Density and mean nearest-neighbour distance in a set of crystals of space group I-42m that contain tellurium

I calculated the density and mean nearest-neighbour distance of 13 crystals of space group I-42m that contain tellurium with PET-OMat-S in UPET 0.3.1 and list the results in the table below. Unlike the other columns, the mean atomic mass requires no calculation and is derived from the formula alone.

```
crystal     density (g/cm³)  mean nearest-neighbour distance (Å)  mean atomic mass (u)
CdCu2GeTe4             5.79                                2.638                 102.8
ZnAu2SnTe4             6.92                                2.740                 136.1
ZnGa2Te4               5.38                                2.683                 102.2
NaGa2CuTe4             4.84                                2.680                  92.0
In2HgTe4               6.01                                2.861                 134.4
Mg2AlCuTe4             4.33                                2.683                  81.2
Au3PTe4                7.72                                2.664                 141.5
CdCu2PbTe4             6.23                                2.678                 119.6
Li3SbTe4               4.11                                2.758                  81.6
CdCu2SnTe4             5.81                                2.667                 108.6
NaZn2AlTe4             4.45                                2.706                  86.4
CdCu2SiTe4             5.63                                2.617                  97.2
GaInAg2Te4             5.67                                2.743                 113.8
```

At the upper end of the density values lies Au3PTe4 with 7.72 g/cm³. At the lower end lies Li3SbTe4 with 4.11 g/cm³. Crystals with a higher density tend to have a higher mean atomic mass as well. Compare CdCu2GeTe4 and GaInAg2Te4. The density of CdCu2GeTe4 is higher (5.79 g/cm³ against 5.67 g/cm³), but its mean atomic mass is lower (102.8 u against 113.8 u), contrary to the tendency. To convert, I use the relation that density equals mean atomic mass over volume per atom. For masses in u and volumes in Å³, the factor 1.6605 gives the result in g/cm³. The series CdCu2SiTe4 5.63 g/cm³, CdCu2GeTe4 5.79 g/cm³, CdCu2SnTe4 5.81 g/cm³, CdCu2PbTe4 6.23 g/cm³ shows a steady rise in density from one member to the next.